Calculations with r2SCAN, carried out in GPAW 26.7.0, give the volume per atom and lattice parameter c of the 13 crystals of space group P2/m that contain silicon listed below. These calculations leave open whether each crystal can be made. Several may exist only on paper.

\begin{tabular}{lrr}
\hline
crystal & volume per atom (Å³) & c (Å) \\
\hline
SiGe3O8 & 8.96 & 8.73 \\
VW2MoSi8 & 13.28 & 7.82 \\
VW3Si8 & 13.29 & 7.83 \\
W3MoSi8 & 13.47 & 7.86 \\
TaW3Si8 & 13.73 & 7.91 \\
NbW3Si8 & 13.74 & 7.91 \\
CoNiRu2Si8 & 13.86 & 7.01 \\
NiIrRu2Si8 & 14.57 & 6.94 \\
NiPdIrRuSi8 & 14.81 & 7.02 \\
Ti4Si3Ge & 14.86 & 7.57 \\
NiPd2IrSi8 & 15.03 & 6.90 \\
Zr2TaNbSi4 & 18.23 & 6.46 \\
Si3Ge & 20.82 & 6.74 \\
\hline
\end{tabular}

Among these crystals, the largest lattice parameter c belongs to SiGe3O8 (8.73 Å) and the smallest lattice parameter c to Zr2TaNbSi4 (6.46 Å). On the whole, a larger lattice parameter c goes with a smaller volume per atom in this table. Against this trend, NbW3Si8 has a larger lattice parameter c than VW2MoSi8 (7.91 Å and 7.82 Å), but a volume per atom that is larger, 13.74 Å³ as opposed to 13.28 Å³. In the comparison of TaW3Si8 with VW3Si8, the tendency is broken once more. Here TaW3Si8 has the larger lattice parameter c of the two, at 7.91 Å against 7.83 Å, whereas its volume per atom of 13.73 Å³ is larger than the 13.29 Å³ of VW3Si8. A mean lattice parameter c of 7.87 Å is found for the 5 crystals that contain tungsten, compared with 7.17 Å for the others.